### Formation energy and lattice parameter c of crystals of space group Cm that contain arsenic

Calculations with LAK in VASP give the formation energy and lattice parameter c of the 11 crystals of space group Cm that contain arsenic shown in the table.

```
crystal,formation energy (eV/atom),c (Å)
AlGa4Sb4As,-0.3041,10.68
Ga5Sb4As,-0.3152,10.68
Al4GaSb4As,-0.2890,10.67
Al5Sb4As,-0.2938,10.67
Al3Ga2Sb4As,-0.2981,10.67
In2SbAs,-0.3598,7.90
In4SbAs2P,-0.3827,7.67
In4As3P,-0.4457,7.51
In2AsP,-0.4498,7.45
Ga4As3P,-0.4895,6.96
Al4As3P,-0.6136,6.93
```

As a rule, though not without exception, a crystal with a higher formation energy also has a larger lattice parameter c. The trend does not hold for every pair. Al4GaSb4As has the higher formation energy (-0.2890 eV/atom against -0.3041 eV/atom), yet its lattice parameter c is smaller than that of AlGa4Sb4As (10.67 Å against 10.68 Å). Likewise, Al5Sb4As has a higher formation energy than Ga5Sb4As, -0.2938 eV/atom against -0.3152 eV/atom, while the lattice parameter c of Al5Sb4As is smaller than that of Ga5Sb4As, 10.67 Å against 10.68 Å. The series Al4As3P -0.6136 eV/atom, Ga4As3P -0.4895 eV/atom, In4As3P -0.4457 eV/atom varies only one element down a group of the periodic table. The formation energy rises at every step.